Computed minimum direct gap and electron affinity for films with (100) faces

The values in this table come from WC calculations in SIESTA and cover the minimum direct gap and electron affinity of 15 films with (100) faces. A relaxation with PBE precedes these calculations and supplies the crystal structures.

```
crystal	crystal structure	film	minimum direct gap (eV)	electron affinity (eV)
YAlGaN3(100)	P2_1	15.3 Å	2.273	1.37
LaClO(100)	P4/nmm	8.3 Å	4.450	1.53
HfO2(100)	P4_2/nmc	5.4 Å	2.620	2.02
Sr2TiSnO6(100)	I4/m	5.7 Å	3.052	2.21
LaAlO3(100)	I4/mcm	8.1 Å	3.803	2.32
ZrO2(100)	P4_2/nmc	3.6 Å	3.670	2.67
Pb3SeS2(100)	Imm2	8.6 Å	1.215	3.55
Ga4InAs5(100)	Imm2	4.1 Å	1.696	3.57
GaIn4Bi5(100)	I-4m2	4.8 Å	0.631	3.69
ZrHfO4(100)	P2_1	10.2 Å	3.420	3.69
In5As2P3(100)	I-4m2	8.6 Å	1.062	3.91
Si2Ge2SnC(100)	Imm2	3.8 Å	1.097	4.05
Cd3Hg2Te4Se(100)	I-4m2	9.3 Å	1.064	4.11
GaIn2As2N(100)	Imm2	5.9 Å	0.850	4.15
Ga5Sb4As(100)	Imm2	6.5 Å	0.388	4.44
```

YAlGaN3(100) marks the lower end of the electron affinity values with 1.37 eV, and Ga5Sb4As(100) the upper end with 4.44 eV. In general, the electron affinity falls as the minimum direct gap rises, although not in every case. LaAlO3(100) departs from this tendency: its minimum direct gap is larger than that of YAlGaN3(100) (3.803 eV against 2.273 eV), yet its electron affinity is larger (2.32 eV against 1.37 eV). For the 6 crystals that contain oxygen, the mean electron affinity comes to 2.41 eV. The remaining crystals average 3.65 eV.